The table lists volume per atom and density for 10 crystals of two elements. All values were calculated with PBEsol+SOC in the unnamed plane-wave code.

| crystal | volume per atom (Å³) | density (g/cm³) |
|---|---|---|
| TiPt3 (Cu3Au type) | 14.80 | 17.763 |
| TaN (WC type) | 10.78 | 15.021 |
| TiRu (CsCl type) | 14.16 | 8.733 |
| LiPb (CsCl type) | 21.57 | 8.243 |
| PtS2 (CdI2 type) | 17.56 | 8.172 |
| PbI2 (CdI2 type) | 41.79 | 6.106 |
| ScZn (CsCl type) | 18.00 | 5.090 |
| CsBr (CsCl type) | 38.12 | 4.635 |
| SnS2 (CdI2 type) | 23.37 | 4.330 |
| K2Ir (antifluorite) | 36.34 | 4.119 |

The trend is negative. A higher density usually comes with a smaller volume per atom. PbI2 and SnS2 form an exception. PbI2 has a higher density (6.106 g/cm³ against 4.330 g/cm³). Its volume per atom is larger all the same (41.79 Å³ against 23.37 Å³).

PbI2 exceeds SnS2 in density. It does so with the larger volume per atom. The explanation is mean atomic mass: 153.67 u for PbI2, 60.94 u for SnS2. Density is that mass divided by volume per atom. For volume per atom, PbI2 leads with 41.79 Å³. TaN comes last with 10.78 Å³.